## Calculated density of states near the Fermi level and lattice parameter a of crystals of space group Pmc2_1 that contain germanium

The table below lists the density of states near the Fermi level and lattice parameter a of 10 crystals of space group Pmc2_1 that contain germanium, calculated with r2SCAN in VASP 6.6.1. The formula alone determines the mean atomic mass, so that column is not a result of the calculations.

| crystal | DOS within 0.2 eV of the Fermi level (states/eV per atom) | a (Å) | mean atomic mass (u) |
|---|---|---|---|
| NiRuGe2 | 0.243 | 3.161 | 76.3 |
| CoNiSiGe | 0.292 | 3.271 | 54.6 |
| TiPtSiGe | 0.507 | 3.377 | 85.9 |
| NiPdSiGe | 0.242 | 3.412 | 66.5 |
| NiIrSiGe | 0.305 | 3.416 | 87.9 |
| CoPtSiGe | 0.201 | 3.447 | 88.7 |
| TiPtGe2 | 0.498 | 3.481 | 97.1 |
| PdPtSiGe | 0.235 | 3.592 | 100.6 |
| PdPtGe2 | 0.250 | 3.650 | 111.7 |
| Hf2SiGe | 0.185 | 3.834 | 114.4 |

Crystals with a larger lattice parameter a mostly have a higher mean atomic mass as well. Not every pair follows this. For CoNiSiGe and NiRuGe2 the lattice parameter a is 3.271 Å and 3.161 Å, and the mean atomic mass is 54.6 u and 76.3 u, so CoNiSiGe has the larger lattice parameter a but the lower mean atomic mass.

Mean lattice parameter a: 3.315 Å for the 4 crystals that contain nickel, 3.563 Å for all others. Start with the extremes: the lattice parameter a is largest for Hf2SiGe, at 3.834 Å, and smallest for NiRuGe2, at 3.161 Å.